## Crystals that contain cobalt, with calculated minimum optical phonon frequency and volume per atom

The table below gives minimum optical phonon frequency and volume per atom for 10 crystals that contain cobalt, calculated with r2SCAN using the unnamed code. No calculation went into the mean atomic mass. It is derived from the formula of each crystal.

```
crystal,mean atomic mass (u),min. optical phonon at Γ (cm⁻¹),volume per atom (Å³)
CoSi2 (fluorite),38.4,339.27,12.511
Al2Co (CdI2 type),37.6,176.51,13.394
Co2CuS4 (spinel),44.2,139.74,14.961
Sc2GaCo (P4/mmm),54.6,128.68,17.263
ScTaMnCo (P4mm),84.9,116.87,14.604
Al5Co (P2/m),32.3,115.68,14.251
ZrTaCo4Si4 (Cmmm),62.0,103.37,12.844
YGa5Co (P4/mmm),70.9,87.73,16.933
CoCuAgSn (Pmmm),87.3,74.20,14.759
CoAs6Te2 (P-62m),84.9,-109.99,21.533
```

Across the table, a higher mean atomic mass tends to go with a lower minimum optical phonon frequency. Co2CuS4 and Al5Co are an example where the tendency fails: the mean atomic mass of Co2CuS4 is higher (44.2 u against 32.3 u), and still its minimum optical phonon frequency, 139.74 cm⁻¹, is higher than the 115.68 cm⁻¹ found for Al5Co. Of the crystals listed, CoSi2 has the highest minimum optical phonon frequency (339.27 cm⁻¹) and CoAs6Te2 the lowest (-109.99 cm⁻¹). Imaginary phonon frequencies are written as negative numbers in this table. Their presence means that the structure, in this form, is not stable.